# Crystals of space group Cc: Debye temperature, Young's modulus, volume per atom and density

For 11 crystals of space group Cc, the Debye temperature, Young's modulus, volume per atom and density given here were calculated with MACE-MPA-0, using MACE.

```
crystal       elastic Debye temperature (K)  Young's modulus (GPa)  volume per atom (Å³)  density (g/cm³)
ZrTiN2O                              557.62                  195.2                  12.0              5.1
Sc4Ga2Ge3O15                         530.95                  154.2                  12.5              4.3
Si3GeSn2N8                           539.08                  175.6                  13.0              4.6
GeCO4                                384.24                   59.7                  13.1              3.1
YMg2NbO6                             402.38                   88.6                  13.6              4.0
YNbMn2O6                             317.90                   66.0                  14.2              4.5
AlInO3                               410.27                   99.9                  15.5              4.1
ScIn2N3                              377.85                  119.3                  15.6              5.6
NiPd3Ge4                             284.61                  107.6                  15.8              8.8
BaGa2O4                              338.73                   85.7                  16.5              4.9
GeSe4C                               143.03                   17.2                  28.6              3.9
```

The Debye temperature and the volume per atom tend to move in opposite directions: where the Debye temperature is higher, the volume per atom is mostly smaller. One departure from this pattern concerns AlInO3 and GeCO4. The Debye temperature of AlInO3 is higher (410.27 K against 384.24 K), while its volume per atom is larger (15.5 Å³ against 13.1 Å³). The highest Debye temperature in the table belongs to ZrTiN2O (557.62 K), the lowest to GeSe4C (143.03 K).